## Density of states at the Fermi level, formation energy, density and mean nearest-neighbour distance computed for crystals that contain niobium

The following table gives calculated density of states at the Fermi level, formation energy, density and mean nearest-neighbour distance for 6 crystals that contain niobium. The calculations used PBE+D3(BJ) and were carried out with GPAW.

| crystal | structure | DOS at the Fermi level (states/eV per atom) | formation energy (eV/atom) | density (g/cm³) | mean nearest-neighbour distance (Å) |
|---|---|---|---|---|---|
| NbS2 | R3m | 0.900 | -1.19 | 4.7 | 2.464 |
| NbMoSe2S2 | P3m1 | 0.499 | -0.93 | 6.0 | 2.474 |
| NbSnSeS3 | Pm | 0.481 | -0.72 | 4.9 | 2.504 |
| NbSeS | R3m | 0.926 | -1.03 | 5.7 | 2.504 |
| NbSn2Se3S3 | P3m1 | 0.291 | -0.59 | 5.5 | 2.602 |
| NbTeSe | R3m | 0.921 | -0.65 | 7.2 | 2.655 |

Across the table, the formation energy mostly rises with the mean nearest-neighbour distance, though not in every case. One case that departs from this is NbSeS, whose mean nearest-neighbour distance of 2.504 Å exceeds the 2.474 Å of NbMoSe2S2, while its formation energy of -1.03 eV/atom is lower than the -0.93 eV/atom of NbMoSe2S2. Of the crystals listed, NbTeSe has the largest mean nearest-neighbour distance (2.655 Å) and NbS2 the smallest (2.464 Å).